# Calculated maximum zone-centre phonon frequency without LO shift and shear modulus of crystals that contain tellurium

Listed: maximum zone-centre phonon frequency without LO shift and shear modulus of 21 crystals that contain tellurium, computed with rev-vdW-DF2 in VASP.

```
crystal       structure  max. phonon at Γ, no LO shift (cm⁻¹)  shear modulus (GPa)
Ge2TeSe          P4/mmm                                 87.95                 42.0
WMoTeS3              Pm                                418.71                 34.2
WMoTe2S2          P-6m2                                422.81                 33.7
MoTeSe            P-6m2                                329.99                 33.4
WTe2           P6_3/mmc                                239.28                 33.2
WMo3Te6Se2        P-6m2                                309.73                 32.1
MoTe2          P6_3/mmc                                284.54                 30.8
ReTeS            P6_3mc                                370.28                 27.4
FeCoTe2           P-4m2                                290.45                 26.3
As2Te2Se           R-3m                                213.73                 24.5
ZnTe        zinc blende                                172.13                 22.1
HfTe2         CdI2 type                                178.19                 22.1
AlSiTe             R-3m                                472.03                 22.0
BiSbTe3             R3m                                154.04                 21.5
ReWTe4            P-6m2                                230.98                 18.9
Ga2TeSe          P6_3mc                                282.91                 16.2
Al2TeSe             R3m                                434.35                 16.1
Ga2TeSe             R3m                                280.76                 15.9
Ge4TeSe3             Pm                                208.19                 15.6
KNaAl2Te4          I422                                331.29                 14.0
In2TeSe          P6_3mc                                204.23                 12.2
```

The shear modulus and the maximum zone-centre phonon frequency without LO shift appear unrelated here. At 472.03 cm⁻¹, the maximum zone-centre phonon frequency without LO shift of AlSiTe is the highest in the table. The lowest is that of Ge2TeSe, at 87.95 cm⁻¹.

With almost equal shear modulus, 22.1 GPa for ZnTe and 22.0 GPa for AlSiTe, the two still differ clearly in maximum zone-centre phonon frequency without LO shift (172.13 cm⁻¹ and 472.03 cm⁻¹). Averaged over the 3 crystals that contain aluminium, the maximum zone-centre phonon frequency without LO shift is 412.56 cm⁻¹. Over the remaining crystals it is 259.94 cm⁻¹.